### Crystals that contain phosphorus: volume per atom, shortest interatomic distance and width of the top valence band

Unnamed-code calculations with PBEsol gave the volume per atom, shortest interatomic distance and width of the top valence band of the 14 crystals that contain phosphorus in the table.

```
crystal     structure  volume per atom (Å³)  shortest distance (Å)  top valence band width (eV)
CoP2           P2_1/c                 12.64                   2.18                          0.9
CaCd2P2         P-3m1                 21.65                   2.60                          2.1
InP       zinc blende                 25.39                   2.54                          2.9
InP          wurtzite                 25.38                   2.54                          2.4
BP        zinc blende                 11.54                   1.96                          5.6
InP             Pm-3n                 31.64                   2.56                          1.4
GaP       zinc blende                 20.11                   2.35                          3.5
ZnSnP2   chalcopyrite                 22.28                   2.36                          1.5
CdSiP2   chalcopyrite                 20.91                   2.25                          0.9
RuP2             Pnnm                 14.28                   2.24                          1.3
FeP2             Pnnm                 12.28                   2.21                          0.8
ZnSiP2   chalcopyrite                 18.71                   2.25                          1.3
BP           P4_2/mnm                 12.19                   1.94                          3.7
Rb3P            Fm-3m                 34.62                   3.56                          0.4
```

Rb3P has the largest volume per atom in the table (34.62 Å³), and BP (zinc blende) has the smallest volume per atom (11.54 Å³). Sorting by volume per atom roughly sorts by shortest interatomic distance as well, with larger shortest interatomic distances mostly among crystals of larger volume per atom.

The tendency fails for InP (zinc blende) compared with CaCd2P2. Its volume per atom is larger (25.39 Å³ against 21.65 Å³), but its shortest interatomic distance is smaller (2.54 Å against 2.60 Å). If the table is split, the 3 crystals that contain indium come to a mean volume per atom of 27.47 Å³, the rest to 18.29 Å³.